Consider the following 8 crystals that contain tellurium. Their density, volume per atom and band gap were calculated using VASP 6.6.1 at the r2SCAN level, and the results are given in the table.

<table>
<tr><th>crystal</th><th>structure</th><th>density (g/cm³)</th><th>volume per atom (Å³)</th><th>band gap (eV)</th></tr>
<tr><td>BaLiLaTeO6</td><td>F-43m</td><td>6.59</td><td>12.76</td><td>4.00</td></tr>
<tr><td>Ge2PbTe3</td><td>P-3m1</td><td>6.95</td><td>29.28</td><td>0.59</td></tr>
<tr><td>Cd4SnTe5</td><td>R-3m</td><td>6.95</td><td>28.82</td><td>0.00</td></tr>
<tr><td>GeSnTeS3</td><td>P1</td><td>3.86</td><td>29.78</td><td>1.89</td></tr>
<tr><td>MgMn3Te4</td><td>P-43m</td><td>4.43</td><td>32.77</td><td>1.16</td></tr>
<tr><td>Ca2TeSe</td><td>R3m</td><td>3.00</td><td>39.70</td><td>3.06</td></tr>
<tr><td>HfTiTe4</td><td>P-4m2</td><td>7.07</td><td>28.84</td><td>0.00</td></tr>
<tr><td>Ge2SnTe2Se</td><td>Cm</td><td>5.84</td><td>28.33</td><td>0.51</td></tr>
</table>

The highest density in the table belongs to HfTiTe4, at 7.07 g/cm³, and the lowest to Ca2TeSe, at 3.00 g/cm³. As a general tendency, where the density is higher, the band gap is smaller. Compare BaLiLaTeO6 with GeSnTeS3: BaLiLaTeO6 has the higher density, 6.59 g/cm³ as against 3.86 g/cm³, and yet its band gap (4.00 eV) is larger than that of GeSnTeS3 (1.89 eV). Calculations of this kind do not show whether all of these crystals can be made, and some of them exist only on paper.